Notes on films with (001) faces that contain germanium: band gap, electron affinity and ionisation energy

We look at 10 films with (001) faces that contain germanium in this table. The band gap, electron affinity and ionisation energy were calculated with PBEsol, using VASP 6.6.1. The geometry of each crystal was relaxed earlier, using PBE.

```
crystal      crystal structure              film  band gap (eV)  electron affinity (eV)  ionisation energy (eV)
Ge(001)               P4_32_12   3.6 Å, H-capped          2.666                     3.1                    5.72
SiGe(001)                 Pmma   5.6 Å, H-capped          1.820                     3.4                    5.26
Si3Ge(001)                P2/m   6.8 Å, H-capped          0.967                     3.6                    4.61
SiGe4(001)                C2/m  16.5 Å, H-capped          0.760                     3.8                    4.56
GeTe(001)                 Pnma             4.3 Å          0.591                     4.0                    4.63
HfGeO4(001)             I4_1/a            10.6 Å          3.397                     4.2                    7.60
SiGeO4(001)             P2_1/c             4.7 Å          3.960                     4.3                    8.29
MgGeO3(001)               C2/c            10.3 Å          2.019                     4.7                    6.67
GeO2(001)             P4_2/mnm             5.8 Å          2.156                     6.0                    8.15
GeSnO4(001)             P2_1/c            10.3 Å          1.028                     6.2                    7.23
```

In most cases a larger band gap goes with a higher ionisation energy. Compare Ge(001) with GeSnO4(001). The band gap is 2.666 eV for Ge(001) and 1.028 eV for GeSnO4(001). By the tendency, you would expect the opposite of what we find: the ionisation energy of Ge(001) is lower, 5.72 eV against 7.23 eV.